Consider the 6 films that contain manganese in the table below, whose net spin moment per atom and mean nearest-neighbour distance have been obtained from LDA calculations run in CP2K 2026.2.

```
crystal,crystal structure,film,net moment per atom (μB),mean nearest-neighbour distance (Å)
MnP(100),–,"8 Å, P at the surface",0.93,2.2462
Mn2As2O7(110),C2/m,15.7 Å,0.91,1.7611
Mn3P2Te(100),–,"8 Å, Te at the surface",1.18,2.3216
Mn3AsP2(100),–,"8 Å, As at the surface",1.09,2.2839
MnSe(001),rock salt,5.1 Å,2.34,2.5696
Mn3BP2(100),–,"8 Å, B at the surface",0.87,2.1337
```

Of all the crystals in the table, MnSe(001) has the largest net spin moment per atom, 2.34 μB, and Mn3BP2(100) the smallest, 0.87 μB. If we order the crystals by net spin moment per atom, the mean nearest-neighbour distance mostly increases along the list, so a larger net spin moment per atom tends to come with a larger mean nearest-neighbour distance. Mn2As2O7(110) and Mn3BP2(100) go against this tendency. Mn2As2O7(110) has the larger net spin moment per atom (0.91 μB against 0.87 μB), yet its mean nearest-neighbour distance is smaller: 1.7611 Å against 2.1337 Å.